Table of ionisation energy, electron affinity and minimum direct gap for films with (110) faces

Here are 9 films with (110) faces. For each I give the ionisation energy, electron affinity and minimum direct gap as I calculated them at the LDA level with VASP. All structures had been relaxed with r2SCAN first, and I used them as they were.

<table>
<tr><th>crystal</th><th>crystal structure</th><th>film</th><th>ionisation energy (eV)</th><th>electron affinity (eV)</th><th>minimum direct gap (eV)</th></tr>
<tr><td>HfSnO4(110)</td><td>I4_1md</td><td>9.7 Å</td><td>8.133</td><td>5.79</td><td>2.370</td></tr>
<tr><td>BAs(110)</td><td>zinc blende</td><td>8.4 Å</td><td>5.439</td><td>5.07</td><td>1.183</td></tr>
<tr><td>InCuSe2(110)</td><td>I-42d</td><td>6.1 Å</td><td>5.416</td><td>4.70</td><td>0.933</td></tr>
<tr><td>SiO2(110)</td><td>rutile</td><td>8.9 Å</td><td>8.034</td><td>4.44</td><td>3.592</td></tr>
<tr><td>GaAs(110)</td><td>zinc blende</td><td>10.0 Å</td><td>5.118</td><td>4.42</td><td>0.926</td></tr>
<tr><td>YAsO4(110)</td><td>I4_1/amd</td><td>10.0 Å</td><td>7.884</td><td>4.38</td><td>3.509</td></tr>
<tr><td>NbBiO4(110)</td><td>Cmc2_1</td><td>11.3 Å</td><td>6.755</td><td>4.21</td><td>2.670</td></tr>
<tr><td>BeSe(110)</td><td>zinc blende</td><td>3.7 Å</td><td>6.543</td><td>3.18</td><td>3.994</td></tr>
<tr><td>KCl(110)</td><td>CsCl type</td><td>10.6 Å</td><td>5.786</td><td>1.65</td><td>4.133</td></tr>
</table>

As far as I can see, electron affinity tends to drop as minimum direct gap rises in this set. An exception I noticed is HfSnO4(110): its minimum direct gap of 2.370 eV is above the 0.926 eV of GaAs(110), but its electron affinity, 5.79 eV, is larger than the 4.42 eV I get for GaAs(110). The minimum direct gap ranges from 0.926 eV for GaAs(110) up to 4.133 eV for KCl(110).